# Computed mean nearest-neighbour distance and Fermi velocity for a set of crystals that contain germanium

This section turns to 17 crystals that contain germanium, whose mean nearest-neighbour distance and Fermi velocity were computed with MS2 as implemented in VASP and are listed in the table that follows. The column of mean atomic masses stands apart from the rest, as these values follow from the formula rather than from the calculations.

| crystal | structure | mean nearest-neighbour distance (Å) | mean atomic mass (u) | mean Fermi velocity (×10⁵ m/s) |
|---|---|---|---|---|
| GeSn2 | fluorite | 2.962 | 103 | 10.109 |
| Hg2Ge | antifluorite | 2.840 | 158 | 9.785 |
| NbGe2 | I4/mmm | 2.750 | 79 | 7.117 |
| GePb | zinc blende | 2.739 | 140 | 8.171 |
| WGe2 | I4/mmm | 2.672 | 110 | 4.617 |
| MoGe2 | I4/mmm | 2.657 | 80 | 4.009 |
| SiGe | NiAs type | 2.602 | 50 | 11.141 |
| TaGe | rock salt | 2.592 | 127 | 6.105 |
| Pd2SiGe | P4mm | 2.514 | 78 | 7.605 |
| Ni2RuGe | Heusler | 2.495 | 73 | 2.173 |
| Ni3Ge | Cu3Au type | 2.486 | 62 | 1.764 |
| Pt2SiGe | P4mm | 2.475 | 123 | 7.992 |
| CoRuSiGe | P4mm | 2.475 | 65 | 6.212 |
| CoNiSiGe | P4mm | 2.422 | 55 | 5.212 |
| CoSiGe | half-Heusler | 2.354 | 53 | 7.015 |
| Ni2SiGe | Pmm2 | 2.329 | 55 | 6.141 |
| TiNbGeC | R3m | 2.293 | 56 | 4.428 |

Of all the crystals listed, GeSn2 shows the largest mean nearest-neighbour distance (2.962 Å), while the smallest mean nearest-neighbour distance belongs to TiNbGeC (2.293 Å). There is a general tendency for the mean nearest-neighbour distance to increase along with the mean atomic mass: a higher mean atomic mass usually goes together with a larger mean nearest-neighbour distance. The comparison between Pt2SiGe and SiGe does not fit this picture. The mean atomic mass of Pt2SiGe is 123 u, higher than the 50 u of SiGe, but the mean nearest-neighbour distance of Pt2SiGe is smaller, at 2.475 Å compared with 2.602 Å.